The table lists the densities of states near the Fermi level of 9 crystals of three elements, as calculated with MS-B86bl in VASP 6.6.1. Prior to these calculations, all structures were relaxed using r2SCAN. The mean atomic mass is not a result of the calculations but follows directly from the formula.

```
crystal            mean atomic mass (u)  DOS within 0.2 eV of the Fermi level (states/eV per atom)
TiNb2Mo3 (P4/mmm)                  86.9                                                      1.103
Zr4AgAu (P4/mmm)                  111.6                                                      0.498
MnCo5Pd2 (I4/mmm)                  70.3                                                      0.487
TaAl3Ru2 (P4mm)                    77.3                                                      0.342
Au3BiTe4 (C2/m)                   163.8                                                      0.337
TaNbC (P3m1)                       95.3                                                      0.269
Au3BiSe4 (C2/m)                   139.5                                                      0.252
Al4CuRu (C2/m)                     45.4                                                      0.216
Au3BiS4 (C2/m)                    116.0                                                      0.164
```

- Among the crystals listed, TiNb2Mo3 has the highest density of states near the Fermi level, at 1.103 states/eV per atom, and Au3BiS4 the lowest, at 0.164 states/eV per atom.
- No systematic connection is found between the mean atomic mass and the density of states near the Fermi level of the crystals listed.
- Along Au3BiS4 0.164 states/eV per atom, Au3BiSe4 0.252 states/eV per atom, Au3BiTe4 0.337 states/eV per atom, where only one element changes down a group of the periodic table, the density of states near the Fermi level increases steadily.